**Results for crystals with the half-Heusler structure: volume per atom and formation energy**

The table lists the calculated volume per atom and formation energy of 9 crystals with the half-Heusler structure. All values were obtained with revTPSS in VASP.

| crystal | volume per atom (Å³) | formation energy (eV/atom) |
|---|---|---|
| ZrPtSi | 18.73 | -0.99 |
| HfPtSi | 18.35 | -0.97 |
| TiPtSi | 16.66 | -0.89 |
| MnCoTe | 16.05 | -0.10 |
| PdPtSi | 15.15 | -0.67 |
| PtIrSi | 14.79 | -0.65 |
| PtRhSi | 14.68 | -0.78 |
| CoPtSi | 13.46 | -0.51 |
| MnCoS | 12.95 | -0.03 |

The volumes per atom and formation energies in the table are broadly anticorrelated: crystals with a larger volume per atom mostly show a lower formation energy. An exception to this trend is MnCoTe: its volume per atom is larger than that of PtRhSi (16.05 Å³ vs 14.68 Å³), yet its formation energy is higher (-0.10 eV/atom vs -0.78 eV/atom). The volume per atom varies non-monotonically down the group in the series TiPtSi 16.66 Å³, ZrPtSi 18.73 Å³, HfPtSi 18.35 Å³. The volume per atom is largest for ZrPtSi (18.73 Å³) and smallest for MnCoS (12.95 Å³). When the crystals are divided according to whether they contain cobalt, the mean volume per atom is 14.15 Å³ for the 3 that do and 16.39 Å³ for those that do not.